Below are the distance to the site's neighbours, substitution energy and change in volume per atom of 8 mercury-doped crystals. None of these numbers comes from experiment. They were all calculated in the unnamed plane-wave code at the r2SCAN+D3(BJ)-ATM level.

```json
[
  {"crystal": "SrGa2Au2", "crystal structure": "Cmme", "defect": "Hg-doped, cell of 30 atoms", "mean distance to neighbours (Å)": 2.8236, "substitution energy (eV)": 0.6, "change in volume (%)": 1.7},
  {"crystal": "CdSiAs2", "crystal structure": "I-42d", "defect": "Hg-doped, cell of 40 atoms", "mean distance to neighbours (Å)": 2.6418, "substitution energy (eV)": 0.6, "change in volume (%)": 0.0},
  {"crystal": "CdTe", "crystal structure": "wurtzite", "defect": "Hg-doped, cell of 36 atoms", "mean distance to neighbours (Å)": 2.8348, "substitution energy (eV)": 0.8, "change in volume (%)": 0.0},
  {"crystal": "Al6InSb7", "crystal structure": "R3m", "defect": "Hg-doped, cell of 56 atoms", "mean distance to neighbours (Å)": 2.7628, "substitution energy (eV)": 0.9, "change in volume (%)": -0.3},
  {"crystal": "Zn5Te4Se", "crystal structure": "R3m", "defect": "Hg-doped, cell of 40 atoms", "mean distance to neighbours (Å)": 2.7685, "substitution energy (eV)": 0.9, "change in volume (%)": 1.1},
  {"crystal": "GaCuSe2", "crystal structure": "I-42d", "defect": "Hg-doped, cell of 32 atoms", "mean distance to neighbours (Å)": 2.6143, "substitution energy (eV)": 1.5, "change in volume (%)": 1.4},
  {"crystal": "ZnMoO4", "crystal structure": "P2/c", "defect": "Hg-doped, cell of 24 atoms", "mean distance to neighbours (Å)": 2.2810, "substitution energy (eV)": 3.1, "change in volume (%)": 5.0},
  {"crystal": "TiZnO3", "crystal structure": "R-3", "defect": "Hg-doped, cell of 40 atoms", "mean distance to neighbours (Å)": 2.3142, "substitution energy (eV)": 3.3, "change in volume (%)": 2.3}
]
```

Start with the extremes. Hg-doped CdTe has the largest distance to the site's neighbours in the table, at 2.8348 Å. Hg-doped ZnMoO4 has the smallest, at 2.2810 Å. Now compare distance to the site's neighbours and substitution energy. Crystals with a larger distance to the site's neighbours mostly have a lower substitution energy. This is a tendency, not a strict rule. Here is a case that breaks the rule. Hg-doped Zn5Te4Se has a distance to the site's neighbours of 2.7685 Å, Hg-doped CdSiAs2 one of 2.6418 Å. So the distance to the site's neighbours is larger for Hg-doped Zn5Te4Se. Its substitution energy is 0.9 eV, though, and that is higher than 0.6 eV for Hg-doped CdSiAs2. The defect energies refer to exchange of atoms with the pure elements. The defects themselves are neutral.